## Distance to the site's neighbours and change in volume per atom of point defects in crystals that contain tin

This page collects the calculated distance to the site's neighbours and change in volume per atom of 10 point defects in crystals that contain tin, obtained with rev-vdW-DF2 in VASP.

```
crystal   crystal structure                      defect  mean distance to neighbours (Å)  change in volume (%)
MgSnO2                   Pm  Al-doped, cell of 24 atoms                           1.8783                −12.61
SnSe                   Pnma                      25% Al                           2.5601                 −3.26
Sn5Se7S3               P3m1                     4.76% P                           2.6171                 −1.84
SnS                    Pnma                    12.5% In                           2.7169                 −1.32
GeSnS2               Pmn2_1                    12.5% Bi                           2.7193                 −0.62
Sn2Se3S                  Pc                      25% Sb                           2.7516                  0.10
SnS2              CdI2 type  Te-doped, cell of 27 atoms                           2.8779                  2.80
GeSnTeS                 R3m  In-doped, cell of 28 atoms                           2.9697                  0.53
SnSeS                    Pm                       25% I                           3.0944                  8.14
Ge4SnTe5                R3m                       20% I                           3.3166                  0.92
```

Change in volume per atom and distance to the site's neighbours mostly rise together: a larger change in volume per atom usually means a larger distance to the site's neighbours. Te-doped SnS2 goes against this: its change in volume per atom is larger than that of In-doped GeSnTeS (2.80 % against 0.53 %), yet its distance to the site's neighbours is smaller (2.8779 Å against 2.9697 Å). The distance to the site's neighbours ranges from 1.8783 Å for Al-doped MgSnO2 to 3.3166 Å for Ge4SnTe5 with 20% I. Averaged over the 3 crystals that contain germanium, the distance to the site's neighbours is 3.0019 Å. For the others it is 2.6423 Å.